## Calculated longitudinal speed of sound, static permittivity and transverse speed of sound for crystals of space group R3

The table below lists longitudinal speed of sound, static permittivity and transverse speed of sound for 11 crystals of space group R3, all calculated with r2SCAN in the unnamed code.

| crystal | longitudinal speed of sound (km/s) | static relative permittivity | transverse speed of sound (km/s) |
|---|---|---|---|
| Mg2SiGeO6 | 9.0 | 9.79 | 5.2 |
| AlGa5N6 | 7.9 | 9.56 | 4.5 |
| MgHfAl2O6 | 7.5 | 12.55 | 4.3 |
| Sc2AlInO6 | 8.0 | 15.20 | 4.2 |
| Zn2SiSnO6 | 7.7 | 17.18 | 4.2 |
| ScGa5N6 | 7.4 | 10.75 | 4.0 |
| MgSc2HfO6 | 7.2 | 16.55 | 3.9 |
| Y3AlO6 | 7.0 | 15.80 | 3.8 |
| Li2TaNbO6 | 6.2 | 36.86 | 3.6 |
| NaLiNb2O6 | 5.7 | 33.84 | 3.1 |
| Lu2MgHfO6 | 5.4 | 14.27 | 3.0 |

In most cases a higher static permittivity goes along with a lower transverse speed of sound. Zn2SiSnO6 and Lu2MgHfO6 are a case where it does not hold. Zn2SiSnO6 has 17.18 for static permittivity and Lu2MgHfO6 has 14.27, yet the transverse speed of sound of Zn2SiSnO6 is higher, at 4.2 km/s against 3.0 km/s. For static permittivity, the range runs from 9.56 for AlGa5N6 up to 36.86 for Li2TaNbO6.